The table lists the lattice parameters a of 9 crystals with the cubic Laves structure, calculated with PBEsol in VASP 6.6.1. The mean atomic mass requires no calculation beyond the formula itself.

| crystal | mean atomic mass (u) | a (Å) |
|---|---|---|
| HfW2 | 182.1 | 7.543 |
| NaLi2 | 12.3 | 8.552 |
| LaRu2 | 113.7 | 7.600 |
| Ta2Tl | 188.8 | 7.852 |
| MgCu2 | 50.5 | 6.946 |
| CaNi2 | 52.5 | 7.072 |
| LaMg2 | 62.5 | 8.681 |
| LaNb2 | 108.2 | 8.094 |
| TiCo2 | 55.2 | 6.549 |

In this table, mean atomic mass and lattice parameter a show no clear relation. The mean lattice parameter a is 8.125 Å among the 3 crystals that contain lanthanum and 7.419 Å among the others.